Here are 10 tungsten vacancies, and for each one we've got the outward shift of the neighbours and maximum shift of a host atom, computed with SevenNet-0+D3(BJ) using SevenNet.

```
crystal    crystal structure                                                                 defect  mean outward shift of neighbours (Å)  max. shift of a host atom (Å)
W2Mo2SeS7                 Cm                     W vacancy (next to 4 S and 2 Se), cell of 23 atoms                                -0.056                           0.41
WMoTe2Se2               P3m1                                            W vacancy, cell of 23 atoms                                 0.016                           0.27
W4Se3S5                   Cm                              W vacancy (site 1 of 4), cell of 23 atoms                                -0.102                           0.19
W2TeSe2S                P3m1                    W vacancy (next to 3 Se and 3 Te), cell of 23 atoms                                -0.040                           0.18
WSe2                P6_3/mmc                                            W vacancy, cell of 23 atoms                                -0.118                           0.12
W3MoSe8                P-6m2                              W vacancy (site 2 of 2), cell of 35 atoms                                -0.108                           0.12
W2Se3S                  P3m1                     W vacancy (next to 3 S and 3 Se), cell of 23 atoms                                -0.070                           0.11
WMoSe2S2                  Cm                                            W vacancy, cell of 35 atoms                                -0.078                           0.09
WS2                 P6_3/mmc  W vacancy, −1.5% biaxial strain in the (0001) plane, cell of 23 atoms                                -0.081                           0.09
WMoS4                  P-6m2    W vacancy, +2% biaxial strain in the (0001) plane, cell of 23 atoms                                -0.040                           0.06
```

If you try to line up maximum shift of a host atom against outward shift of the neighbours here, no pattern really shows up. The W vacancy in WMoTe2Se2 has the largest outward shift of the neighbours here, 0.016 Å. At the other end is the W vacancy in WSe2, with -0.118 Å.